In this exercise we examine 8 crystals of three elements. The table reports their effective hole mass and minimum direct gap, each calculated with LDA as implemented in VASP 6.6.1. All structures entered the calculations in the form obtained from an earlier relaxation with r2SCAN.

```
crystal   structure  hole mass (mₑ)  minimum direct gap (eV)
Zn8Te7Se       Pmm2             0.2                    0.836
Al4AsP3        Amm2             0.3                    1.336
Si2GeN4         R3m             0.9                    2.566
HfSiS4     I4_1/amd             1.0                    1.748
KAgBr2        P-3m1             1.0                    2.067
SrMgC4         Cmmm             1.3                    2.639
TiSi3O8        P3m1             1.4                    4.281
ScAlN2         P3m1             2.7                    2.712
```

A larger minimum direct gap is generally accompanied by a larger effective hole mass in this table. One exception is Si2GeN4. Its minimum direct gap of 2.566 eV exceeds the 1.748 eV of HfSiS4, while its effective hole mass, at 0.9 mₑ, is smaller than that of HfSiS4, at 1.0 mₑ. The effective hole mass ranges from 0.2 mₑ for Zn8Te7Se to 2.7 mₑ for ScAlN2.